Table of volume per atom and density for crystals that contain ruthenium

The table lists the volume per atom and density of 12 crystals that contain ruthenium. All values were calculated with PET-OMat-S in UPET 0.3.1.

```
crystal     structure  volume per atom (Å³)  density (g/cm³)
HfNiRuSi2       I-4m2                 14.51             9.03
La2AlRuO6        I4/m                 11.86             7.03
Hf3Ru3BiP2        P-6                 16.88            12.13
AlRuBi2O6      P4/mmm                 11.75             9.07
RuMoGe2          P2_1                 15.14             9.38
NiRu             P3m1                 12.51            10.61
Ni2Ru            Amm2                 11.91            10.15
TaNbRu9W         P3m1                 14.67            12.90
NbRuO4           Cmmm                 11.55             6.18
Pt4RuMoSi6         Pm                 14.82            10.70
CoRuSi2          P2_1                 12.13             7.40
TaCuRhRu         P4mm                 14.50            12.84
```

- Where the volume per atom was larger, the density was mostly higher too.
- An example that did not follow was RuMoGe2 against TaCuRhRu. The volume per atom was 15.14 Å³ for RuMoGe2 and 14.50 Å³ for TaCuRhRu, yet the density of RuMoGe2 (9.38 g/cm³) was lower than that of TaCuRhRu (12.84 g/cm³).
- Another exception was found for HfNiRuSi2, which had a larger volume per atom than Ni2Ru (14.51 Å³ and 11.91 Å³) but a density that was lower (9.03 g/cm³ and 10.15 g/cm³).
- To convert to g/cm³, the ratio of mean atomic mass (in u) to volume per atom (in Å³) was multiplied by 1.6605. This ratio is the density.
- Of all entries, Hf3Ru3BiP2 had the largest volume per atom, at 16.88 Å³, and NbRuO4 the smallest, at 11.55 Å³.
- HfNiRuSi2 and TaCuRhRu showed that a similar volume per atom (14.51 Å³ against 14.50 Å³) need not mean a similar density: they had 9.03 g/cm³ and 12.84 g/cm³.
- The mean volume per atom was 11.72 Å³ for the 3 crystals that contain oxygen and 14.12 Å³ for the rest.